For each of 10 cadmium-doped crystals the table gives distance to the site's neighbours and substitution energy from PBE+D3(BJ) calculations run in GPAW.

```
crystal     crystal structure                                                              defect  mean distance to neighbours (Å)  substitution energy (eV)
InS                  P6_3/mmc                                          Cd-doped, cell of 32 atoms                             2.59                      0.92
GaSe                    P-6m2                                          Cd-doped, cell of 32 atoms                             2.59                      1.09
Ga3InSe4                 P3m1                                          Cd-doped, cell of 48 atoms                             2.61                      0.84
GaInSeS                   R3m                                          Cd-doped, cell of 28 atoms                             2.61                      0.97
GaIn3Se2S2               P3m1  Cd-doped, −3% biaxial strain in the (0001) plane, cell of 32 atoms                             2.63                      1.19
GaInSe2                   R3m                                          Cd-doped, cell of 28 atoms                             2.68                      0.64
Ga3Te2Se                 C2/m                                          Cd-doped, cell of 36 atoms                             2.71                      0.70
GaTe                 P6_3/mmc                                          Cd-doped, cell of 32 atoms                             2.72                      0.67
Ga3InTe4                 P3m1                                          Cd-doped, cell of 32 atoms                             2.74                      0.55
GaInTe2                 P-6m2                                          Cd-doped, cell of 32 atoms                             2.78                      0.32
```

The substitution energy ranges from 0.32 eV for Cd-doped GaInTe2 to 1.19 eV for Cd-doped GaIn3Se2S2. In this table, a higher substitution energy usually comes with a smaller distance to the site's neighbours. An exception: Cd-doped GaIn3Se2S2 has a higher substitution energy than Cd-doped InS (1.19 eV against 0.92 eV), yet its distance to the site's neighbours is larger (2.63 Å against 2.59 Å). Crystals that contain tellurium (4 in the table) average 0.56 eV in substitution energy, while the others average 0.94 eV.

Reference for defect energies: neutral defects, atoms exchanged with the pure elements.